The table below lists the formation energy, minimum optical phonon frequency and band gap of 11 crystals that contain chlorine, as calculated with rVV10 in the unnamed code. The mean atomic mass is obtained from the formula, not from the computational results.

```
crystal   structure  mean atomic mass (u)  formation energy (eV/atom)  min. optical phonon at Γ (cm⁻¹)  band gap (eV)
PdIClO8          R3                    36                        0.00                           -97.25          0.000
Au5HCl4      I4/mmm                   113                       -0.04                          -525.91          0.000
C4S3Cl4         P-1                    26                       -0.06                            42.43          1.458
Ga2CCl2       P-3m1                    44                       -0.24                            55.94          0.000
PbHCl2       P2_1/c                    70                       -0.66                            26.04          0.631
Ag2ReCl6        R-3                    68                       -0.73                            17.19          0.672
SiHCl2       P2_1/c                    25                       -0.86                            35.99          4.400
Cu2SnCl6        R-3                    51                       -0.89                            56.53          0.230
Na2ReCl6        R-3                    49                       -1.35                            54.50          0.947
TiGaCl6          R3                    41                       -1.53                            85.06          0.291
Sc2CCl2       P-3m1                    35                       -1.73                           122.78          0.837
```

The formation energy ranges from -1.73 eV/atom for Sc2CCl2 to 0.00 eV/atom for PdIClO8. As a rule, those crystals whose formation energy is higher have a minimum optical phonon frequency that is lower.

Not every pair follows the trend. C4S3Cl4, whose formation energy is higher than that of Ag2ReCl6 (-0.06 eV/atom versus -0.73 eV/atom), has a minimum optical phonon frequency of 42.43 cm⁻¹, which is higher than the 17.19 cm⁻¹ found for Ag2ReCl6. Ga2CCl2 and SiHCl2 also run against the tendency: the formation energy is higher for Ga2CCl2, at -0.24 eV/atom compared with -0.86 eV/atom, while the minimum optical phonon frequency of Ga2CCl2, 55.94 cm⁻¹, is higher than that of SiHCl2, 35.99 cm⁻¹.

By the usual convention, the table reports imaginary phonon frequencies as negative values, so any negative entry marks the structure as unstable in this form.